**Electron affinity and band gap for sheets that contain chlorine**

For 8 sheets that contain chlorine, the electron affinity and band gap were calculated with LDA in GPAW. The values are given below. Prior to these calculations, all structures had been relaxed with r2SCAN+D3(BJ).

| crystal | form | electron affinity (eV) | band gap (eV) |
|---|---|---|---|
| BeCl2 | 2 layers | 1.682 | 6.1 |
| AlCl3 | single layer | 2.197 | 5.5 |
| AlClO | 2 layers | 2.258 | 5.7 |
| MgCl2 | 3 layers | 3.787 | 4.1 |
| YCl3 | 2 layers | 3.833 | 4.5 |
| Cd3Br4Cl2 | 2 layers | 4.447 | 3.1 |
| ScAlCl6 | single layer | 4.489 | 3.7 |
| CdCl2 | parallel, Cl over Cd | 4.602 | 3.6 |

A tendency is seen for the band gap to be smaller in crystals whose electron affinity is larger. An exception is AlClO: its electron affinity is larger than that of AlCl3 (2.258 eV against 2.197 eV), yet its band gap is larger (5.7 eV against 5.5 eV).